Computed values: density of states near the Fermi level and maximum atomic spin moment of films with (100) faces

Calculations with r2SCAN in the unnamed code gave the density of states near the Fermi level and maximum atomic spin moment of 9 films with (100) faces. These values are collected in the table. Relaxation of the structures was done first, with PBE.

```
crystal	crystal structure	film	DOS within 0.2 eV of the Fermi level (states/eV per atom)	max. spin moment of an atom (μB)
Ni3Pt(100)	C2/m	8.5 Å	0.904	1.00
MnFe6(100)	C2/m	10.1 Å	0.870	3.07
FeNi(100)	C2/m	12.4 Å	0.845	3.11
NbMnGe2Pb2(100)	–	8 Å, Pb at the surface	0.730	3.38
Fe7Os2C3(100)	–	8 Å, Os at the surface	0.691	2.92
NbMnGe4(100)	–	8 Å, Ge at the surface	0.561	3.04
Mn2AlAs(100)	P2_1	9.4 Å	0.538	3.44
Mn2SiGe(100)	P2_1	9.2 Å	0.527	3.23
FeMoAs2(100)	Pmn2_1	10.0 Å	0.525	2.73
```

The table shows no clear relation between the density of states near the Fermi level and the maximum atomic spin moment. The density of states near the Fermi level is highest for Ni3Pt(100) and lowest for FeMoAs2(100). The values are 0.904 states/eV per atom and 0.525 states/eV per atom.